## Results for crystals of space group Fm-3m: volume per atom, formation energy and net spin moment per atom

The table lists volume per atom, formation energy and net spin moment per atom for 19 crystals of space group Fm-3m. I calculated every value with PBE, running VASP 6.6.1.

```
crystal,volume per atom (Å³),formation energy (eV/atom),net moment per atom (μB)
Ti6Al16Ni7,14.2,-0.562,0.000
Zr6Ni16Ge7,13.6,-0.598,0.000
V6Mn8Be15,10.0,-0.058,0.000
Ga3Ni20B6,10.0,-0.326,0.000
Ga2Ni21B6,9.9,-0.301,0.000
Al2Ni21B6,9.8,-0.347,0.000
Ta6Ga16Ni6Pd,14.7,-0.228,0.000
Ni21Ge2B6,9.9,-0.280,0.010
Lu6Mn15Fe8,14.0,-0.061,0.047
Zr6Fe16Si7,12.9,-0.558,0.183
Ni3Ag,12.6,0.283,0.368
Lu6Fe7Cu16,14.9,-0.065,0.537
Ni7Pt,11.6,-0.030,0.607
Hf6Co15Ni8,12.8,-0.291,0.640
Fe12Ni8Sn3B6,10.7,-0.177,0.779
Cr8Fe15C6,9.8,-0.008,0.877
Co22B6Sb,10.0,-0.095,0.893
Mn3Co20C6,9.5,0.099,0.944
Mn3Co20P6,11.4,-0.291,1.040
```

Between the volume per atom and the formation energy there is no clear connection in these results.